### Computed Poisson's ratio and lattice parameter a for crystals with the half-Heusler structure

We calculated the Poisson's ratio and lattice parameter a of 8 crystals with the half-Heusler structure with PBEsol, using VASP 6.6.1, and collected the results in this table.

| crystal | Poisson's ratio | a (Å) |
|---|---|---|
| CoRuSi | 0.4095 | 5.436 |
| CoPtSi | 0.3409 | 5.531 |
| MnNiSb | 0.3097 | 5.820 |
| NaZnP | 0.3400 | 6.054 |
| HfPdPb | 0.3148 | 6.361 |
| LuPdSb | 0.2930 | 6.436 |
| YPtBi | 0.3004 | 6.649 |
| KInSn | 0.2618 | 7.302 |

At 0.4095, the Poisson's ratio of CoRuSi is the highest Poisson's ratio here. The lowest Poisson's ratio is that of KInSn, at 0.2618. In most cases, the crystals with a larger lattice parameter a show a lower Poisson's ratio. NaZnP and MnNiSb go against the trend. With 6.054 Å against 5.820 Å, NaZnP has the larger lattice parameter a, yet its Poisson's ratio of 0.3400 is higher than the 0.3097 of MnNiSb.